Computed density of states near the Fermi level, density and mean nearest-neighbour distance of selected crystals that contain niobium

This entry collects calculated values of the density of states near the Fermi level, density and mean nearest-neighbour distance for 9 crystals that contain niobium. All calculations were carried out in VASP at the PBEsol level.

```
crystal          DOS within 0.2 eV of the Fermi level (states/eV per atom)  density (g/cm³)  mean nearest-neighbour distance (Å)
Nb3Ag4 (I4/mmm)                                                        0.7            9.840                               2.7758
YNbSi4 (I4/mmm)                                                        0.6            4.451                               2.6314
Nb5Se2S2 (C2/m)                                                        0.5            7.251                               2.5264
TaNbS5 (Amm2)                                                          0.6            4.323                               2.3710
TiNbAlC (P-3m1)                                                        0.3            5.334                               2.3134
Hf2Nb3C5 (R-3m)                                                        0.3           10.096                               2.2434
TaNb2N3 (P-3m1)                                                        0.4           10.774                               2.1813
Nb2MoN3 (P-3m1)                                                        0.5            8.709                               2.1664
Ta2NbCN2 (Pm)                                                          0.2           11.918                               2.0841
```

In general, a higher density of states near the Fermi level goes together with a larger mean nearest-neighbour distance in this set, although the relation is not strict. One departure from this pattern concerns Nb2MoN3 and TiNbAlC. The density of states near the Fermi level of Nb2MoN3 is higher (0.5 states/eV per atom against 0.3 states/eV per atom), while its mean nearest-neighbour distance is smaller (2.1664 Å against 2.3134 Å). At the upper end of the mean nearest-neighbour distance values stands Nb3Ag4, with 2.7758 Å. At the lower end stands Ta2NbCN2, with 2.0841 Å.